Crystals of space group Pn-3m and their lattice parameter a and band gap

We calculated the lattice parameter a and band gap of 6 crystals of space group Pn-3m. The method was PW91. The calculations ran in SIESTA 5.4.2. Note the difference between the columns. The mean atomic mass follows from the formula, not from the calculations.

```
crystal  a (Å)  mean atomic mass (u)  band gap (eV)
Zn3P2    5.736                  51.6          0.000
Zn3As2   5.964                  69.2          0.000
Mg3P2    6.085                  27.0          1.045
Mg3As2   6.266                  44.6          0.366
Zn3Bi2   6.544                 122.8          0.000
Mg3Sb2   6.704                  63.3          0.200
```

As a rule, a higher mean atomic mass goes with a smaller band gap in this table. An exception is Mg3Sb2. Its mean atomic mass of 63.3 u is higher than the 51.6 u of Zn3P2. Its band gap of 0.200 eV is larger than the 0.000 eV of Zn3P2. Averaged over the 3 crystals that contain zinc, the band gap is 0.000 eV. Averaged over the others, it is 0.537 eV. The band gap falls steadily in the series Mg3P2 1.045 eV, Mg3As2 0.366 eV, Mg3Sb2 0.200 eV. Here one element is replaced by heavier members of its group.

The band gaps here come from PW91. Such band gaps are usually smaller than measured ones.